For 8 sheets that contain sulfur, the following table gives the minimum direct gap, mean nearest-neighbour distance and effective electron mass. All values were calculated with PBEsol, using the unnamed plane-wave code.

| crystal | minimum direct gap (eV) | mean nearest-neighbour distance (Å) | electron mass (mₑ) |
|---|---|---|---|
| Sb6Te4Se4S | 0.91 | 2.8832 | 0.1 |
| As6Te4Se4S | 0.94 | 2.7006 | 0.1 |
| ScBiSb2S6 | 1.52 | 2.5932 | 0.3 |
| Hf2TiSnS8 | 0.63 | 2.4729 | 0.4 |
| Ga6Se5S | 2.26 | 2.4192 | 0.2 |
| ZrTiSnS6 | 0.90 | 2.4574 | 0.6 |
| Bi6Te4Se4S | 1.14 | 2.9566 | 0.1 |
| ZrHf2TiS8 | 0.58 | 2.4831 | 0.5 |

The 3 crystals that contain titanium have a mean effective electron mass of 0.5 mₑ, the others one of 0.2 mₑ. Crystals with a larger mean nearest-neighbour distance mostly have a smaller effective electron mass. Not every pair fits, however. For ZrHf2TiS8 and Ga6Se5S the mean nearest-neighbour distance is 2.4831 Å and 2.4192 Å, and the effective electron mass is 0.5 mₑ and 0.2 mₑ, so the larger mean nearest-neighbour distance here goes with the larger effective electron mass.